Using GPAW 26.7.0 at the PBE+D3(BJ) level, we computed the band gaps of 10 crystals that contain oxygen. The table collects these results. Before the calculations, all structures were relaxed with a different method, PBE. No calculation is behind the mean atomic mass. The formula of each crystal determines it.

```json
[
  {"crystal": "CdO", "structure": "rock salt", "band gap (eV)": 0.00, "mean atomic mass (u)": 64},
  {"crystal": "SnO2", "structure": "rutile", "band gap (eV)": 0.45, "mean atomic mass (u)": 50},
  {"crystal": "GaCuO2", "structure": "R3m", "band gap (eV)": 0.00, "mean atomic mass (u)": 41},
  {"crystal": "MgZn5O6", "structure": "R3", "band gap (eV)": 1.13, "mean atomic mass (u)": 37},
  {"crystal": "AlSbO4", "structure": "P3_121", "band gap (eV)": 2.68, "mean atomic mass (u)": 35},
  {"crystal": "SnSiO4", "structure": "Cmmm", "band gap (eV)": 1.62, "mean atomic mass (u)": 35},
  {"crystal": "GeO2", "structure": "C222_1", "band gap (eV)": 3.29, "mean atomic mass (u)": 35},
  {"crystal": "Mg2Zn3O5", "structure": "Imm2", "band gap (eV)": 1.56, "mean atomic mass (u)": 32},
  {"crystal": "AlAsO4", "structure": "P3_121", "band gap (eV)": 3.93, "mean atomic mass (u)": 28},
  {"crystal": "AlPO4", "structure": "P3_121", "band gap (eV)": 5.65, "mean atomic mass (u)": 20}
]
```

Consider AlPO4 5.65 eV, AlAsO4 3.93 eV, AlSbO4 2.68 eV. Only one element changes, down a group, and the band gap goes down at every step. Compare the band gap with the mean atomic mass: where the first is larger, the second is usually lower. The tendency does not hold for AlSbO4 and Mg2Zn3O5. The band gap of AlSbO4 is larger, 2.68 eV against 1.56 eV, but its mean atomic mass, 35 u, is higher than that of Mg2Zn3O5, 32 u. Among the crystals that contain aluminium, 3 in number, the band gap averages 4.09 eV. The other crystals average 1.15 eV.